# Calculated density, lattice parameter a and longitudinal speed of sound across crystals of the Cu3Au type

The table lists the density, lattice parameter a and longitudinal speed of sound of 8 crystals of the Cu3Au type, which we calculate with r2SCAN in VASP.

<table>
<tr><th>crystal</th><th>density (g/cm³)</th><th>a (Å)</th><th>longitudinal speed of sound (km/s)</th></tr>
<tr><td>Mg3P</td><td>2.316</td><td>4.208</td><td>5.76</td></tr>
<tr><td>YAl3</td><td>3.696</td><td>4.241</td><td>6.85</td></tr>
<tr><td>YGa3</td><td>6.460</td><td>4.247</td><td>4.46</td></tr>
<tr><td>La3In</td><td>6.745</td><td>5.077</td><td>3.10</td></tr>
<tr><td>YIn3</td><td>7.311</td><td>4.617</td><td>3.66</td></tr>
<tr><td>YTl3</td><td>10.980</td><td>4.735</td><td>2.66</td></tr>
<tr><td>TaCd3</td><td>11.102</td><td>4.264</td><td>4.07</td></tr>
<tr><td>InAu3</td><td>15.898</td><td>4.193</td><td>3.05</td></tr>
</table>

The table places YAl3 at the top in longitudinal speed of sound, with 6.85 km/s, and YTl3 at the bottom, with 2.66 km/s. A higher density tends to go with a lower longitudinal speed of sound in this set. One exception involves TaCd3 and La3In. The density of TaCd3 is higher (11.102 g/cm³ against 6.745 g/cm³), but its longitudinal speed of sound is higher (4.07 km/s against 3.10 km/s). The series YAl3 6.85 km/s, YGa3 4.46 km/s, YIn3 3.66 km/s, YTl3 2.66 km/s shows a steady fall in the longitudinal speed of sound as the element changes down its group.